## Log entry: degree of spin polarisation near the Fermi level and net spin moment per atom of crystals that contain platinum

This entry collects degree of spin polarisation near the Fermi level and net spin moment per atom of 13 crystals that contain platinum. We calculated everything with PBEsol, using GPAW 26.7.0.

| crystal | degree of spin polarisation (%) | net moment per atom (μB) |
|---|---|---|
| Ni3Pt2 (C2/m) | 59.6 | 0.5 |
| CoCu2Pt (P4mm) | 41.3 | 0.5 |
| FeCoNiPt (P2/m) | 55.7 | 1.4 |
| FeCo3Pt4 (P-4m2) | 47.8 | 1.1 |
| MnCo3Ni3Pt (P-4m2) | 19.8 | 1.1 |
| CoNiPt (I4mm) | 65.2 | 0.9 |
| CoCu6Pt (P4/mmm) | 57.0 | 0.2 |
| MnFeNi5Pt (P4/mmm) | 28.9 | 1.2 |
| VNi2PtSi4 (Pm) | 2.1 | 0.1 |
| CoPd3Pt2Si3 (Pm) | 56.6 | 0.1 |
| MnCoNi3Pt3 (P4mm) | 47.8 | 1.0 |
| CdFePtPb (P4mm) | 68.1 | 0.7 |
| MnInNiPt (F-43m) | 28.6 | 1.0 |

Splitting the table: the 4 crystals that contain iron average 1.1 μB in net spin moment per atom, the rest 0.6 μB. There is no obvious pattern linking degree of spin polarisation near the Fermi level to net spin moment per atom among these crystals.